Listed below are 16 crystals that contain arsenic, each with its formation energy and elastic constant C33, all calculated with PET-OMat-S as implemented in UPET.

| crystal | formation energy (eV/atom) | C33 (GPa) |
|---|---|---|
| Rb3Ag3As2 (R-3m) | −0.3403 | 37.11 |
| KEuAu2As2 (P-3m1) | −0.6930 | 43.47 |
| BaNiCuAs2 (I-4m2) | −0.5552 | 50.03 |
| KEuPt2As2 (P-3m1) | −0.7663 | 53.28 |
| In4As3P (I-42m) | −0.2304 | 74.56 |
| KPd2As2 (P4/mmm) | −0.3976 | 80.40 |
| In4Sb2AsP (R3m) | −0.1330 | 81.59 |
| GaIn3Sb2As2 (R3m) | −0.1646 | 83.26 |
| Ga4SbAs2P3 (R3m) | −0.1879 | 89.16 |
| Ga3In4AsN6 (R3m) | −0.0409 | 95.85 |
| In5As4P (R3m) | −0.2291 | 98.55 |
| Ga5Sb3AsP (R3m) | −0.1829 | 107.09 |
| Al2Ga3BiAs4 (R3m) | −0.2651 | 107.61 |
| Al6SbAs5 (P3m1) | −0.4041 | 129.61 |
| Ga3In4AsP6 (R3m) | −0.2660 | 130.38 |
| Nb2BiAsS4 (P-3m1) | −0.7238 | 225.13 |

Within this set, the highest formation energy belongs to Ga3In4AsN6 (−0.0409 eV/atom), while the lowest formation energy is found for KEuPt2As2 (−0.7663 eV/atom). Comparing the elastic constant C33 with the formation energy across the table reveals no consistent pattern. Separating out the 3 crystals that contain potassium gives a mean formation energy of −0.6190 eV/atom for this group and −0.2864 eV/atom for the others.